Each of the 12 copper-doped crystals below was calculated with PBE in the unnamed plane-wave code, and the table gives the resulting distance to the site's neighbours, density of states near the Fermi level and change in volume per atom.

\begin{tabular}{lrrrrr}
\hline
crystal & crystal structure & defect & mean distance to neighbours (Å) & DOS within 0.4 eV of the Fermi level (states/eV per atom) & change in volume (\%) \\
\hline
PtRu5 & P-6m2 & Cu-doped, +1.5\% biaxial strain in the (0001) plane, cell of 24 atoms & 2.7177 & 1.093 & -0.22 \\
FePt3 & P4/mmm & Cu-doped, cell of 32 atoms & 2.7287 & 0.932 & -0.64 \\
FeCo3B2 & Fmm2 & Cu-doped, cell of 36 atoms & 2.4910 & 0.893 & 0.06 \\
HfFe2 & cubic Laves & Cu-doped, cell of 24 atoms & 2.5057 & 0.872 & -0.14 \\
Zr2Au & I4/mmm & Cu-doped, cell of 27 atoms & 3.0679 & 0.695 & -0.81 \\
GeFe2O4 & spinel & Cu-doped, cell of 28 atoms & 1.9954 & 0.543 & 0.70 \\
GaNi & CsCl type & Cu-doped, cell of 32 atoms & 2.5683 & 0.454 & 0.58 \\
Al2CoRu & Heusler & Cu-doped, cell of 32 atoms & 2.5716 & 0.424 & -0.21 \\
NiPdPt2Si4 & Pm & Cu-doped, cell of 32 atoms & 2.6274 & 0.295 & 0.68 \\
AlAg6Sn & Pmm2 & Cu-doped, cell of 32 atoms & 2.8943 & 0.291 & -0.99 \\
Co3NiSi8 & I4/mmm & Cu-doped, cell of 48 atoms & 2.3962 & 0.251 & 0.46 \\
Co2NiSi6 & I4/mmm & Cu-doped, cell of 36 atoms & 2.3972 & 0.230 & 0.69 \\
\hline
\end{tabular}

In most cases a crystal whose distance to the site's neighbours is larger than another's has a change in volume per atom that is smaller. Compare Cu-doped NiPdPt2Si4 and Cu-doped FeCo3B2: the distance to the site's neighbours is 2.6274 Å for Cu-doped NiPdPt2Si4 and 2.4910 Å for Cu-doped FeCo3B2, while the change in volume per atom is 0.68 % and 0.06 %. So here the larger distance to the site's neighbours goes with the larger change in volume per atom. Averaged over the 4 crystals that contain nickel, the change in volume per atom is 0.60 %. Over the rest it is -0.28 %.